The table lists maximum zone-centre phonon frequency without LO shift, mean nearest-neighbour distance and minimum optical phonon frequency for 8 crystals of three elements. All values were calculated at the r2SCAN level with the unnamed code.

| crystal | max. phonon at Γ, no LO shift (cm⁻¹) | mean nearest-neighbour distance (Å) | min. optical phonon at Γ (cm⁻¹) |
|---|---|---|---|
| La5Pb3Br (P6_3/mcm) | 161.02 | 3.30 | 38.3 |
| KNaSe (half-Heusler) | 156.30 | 3.16 | 121.7 |
| TiAl2W (P4/mmm) | 319.85 | 2.75 | 118.9 |
| Cu2GeTe3 (Imm2) | 219.57 | 2.57 | 48.7 |
| Sn2SN2 (P6_3/mmc) | 589.68 | 2.27 | -86.2 |
| HfTaC (P3m1) | 597.19 | 2.22 | 107.9 |
| TiTaC2 (Pmmn) | 672.03 | 2.19 | 121.3 |
| Sc3AlN4 (Cmmm) | 709.64 | 2.17 | 180.2 |

The mean nearest-neighbour distance ranges from 2.17 Å for Sc3AlN4 to 3.30 Å for La5Pb3Br. Where the mean nearest-neighbour distance is larger, the maximum zone-centre phonon frequency without LO shift is usually lower. La5Pb3Br breaks the pattern when set beside KNaSe. Its mean nearest-neighbour distance is larger (3.30 Å against 3.16 Å). Its maximum zone-centre phonon frequency without LO shift, however, is higher (161.02 cm⁻¹ against 156.30 cm⁻¹). In this table, imaginary phonon frequencies are listed as negative numbers. Any such entry shows that the structure is unstable as given.